In this section we look at 15 single layers, whose electron affinity, ionisation energy, minimum direct gap and mean nearest-neighbour distance were calculated with LDA in CP2K and are given in the table below.

| crystal | electron affinity (eV) | ionisation energy (eV) | minimum direct gap (eV) | mean nearest-neighbour distance (Å) |
|---|---|---|---|---|
| Si2CO2 | 4.870 | 7.6 | 2.796 | 1.698 |
| Ge3Sb2O9 | 2.267 | 6.5 | 4.233 | 1.757 |
| AlClO | 1.781 | 7.9 | 6.436 | 1.991 |
| AlS | 3.641 | 5.4 | 3.029 | 2.290 |
| SbP | 3.987 | 4.3 | 0.355 | 2.397 |
| InCl3 | 4.387 | 8.2 | 3.878 | 2.511 |
| SbBrO | 5.514 | 7.2 | 2.720 | 2.533 |
| GeSn2Se6 | 5.580 | 5.9 | 0.837 | 2.606 |
| Sc2Se3 | 5.149 | 6.3 | 1.763 | 2.609 |
| Ge2Sb2S5 | 4.883 | 5.4 | 0.624 | 2.640 |
| In2Se3 | 5.921 | 6.2 | 0.557 | 2.684 |
| LaIO | 3.049 | 6.8 | 3.784 | 2.721 |
| Sb | 3.877 | 5.1 | 1.774 | 2.835 |
| InI3 | 4.711 | 6.4 | 1.831 | 2.899 |
| BiSbI6 | 4.151 | 6.4 | 2.394 | 3.015 |

Of the crystals in the table, In2Se3 has the largest electron affinity, 5.921 eV, and AlClO the smallest, 1.781 eV. In most cases, a crystal with a larger electron affinity has a smaller minimum direct gap, though this should be read as a tendency rather than a strict rule. Looking closely, SbBrO and SbP do not fit the pattern. The electron affinity is 5.514 eV for SbBrO and 3.987 eV for SbP, while the minimum direct gap is 2.720 eV for SbBrO and 0.355 eV for SbP, so the minimum direct gap of SbBrO is larger.